Calculations with PBE, carried out in VASP, provide the elastic constant C44, lattice parameter c and Young's modulus of the 7 crystals of space group R-3c listed below.

<table>
<tr><th>crystal</th><th>C44 (GPa)</th><th>c (Å)</th><th>Young's modulus (GPa)</th></tr>
<tr><td>AlCl3</td><td>38</td><td>16.070</td><td>72.7</td></tr>
<tr><td>Y2O3</td><td>64</td><td>15.188</td><td>164.4</td></tr>
<tr><td>GaBO3</td><td>77</td><td>14.431</td><td>249.8</td></tr>
<tr><td>In2O3</td><td>56</td><td>14.768</td><td>157.9</td></tr>
<tr><td>AlH3</td><td>51</td><td>11.833</td><td>85.7</td></tr>
<tr><td>NbCuO3</td><td>63</td><td>14.389</td><td>144.8</td></tr>
<tr><td>MgOsO3</td><td>75</td><td>12.886</td><td>168.9</td></tr>
</table>

In general, crystals with a higher Young's modulus also have a higher elastic constant C44, although the relation is not strict. One exception is In2O3, compared with NbCuO3. Although the Young's modulus of In2O3 is higher (157.9 GPa against 144.8 GPa), its elastic constant C44 (56 GPa) is lower than that of NbCuO3 (63 GPa). The highest Young's modulus in the table belongs to GaBO3 (249.8 GPa). The lowest belongs to AlCl3 (72.7 GPa).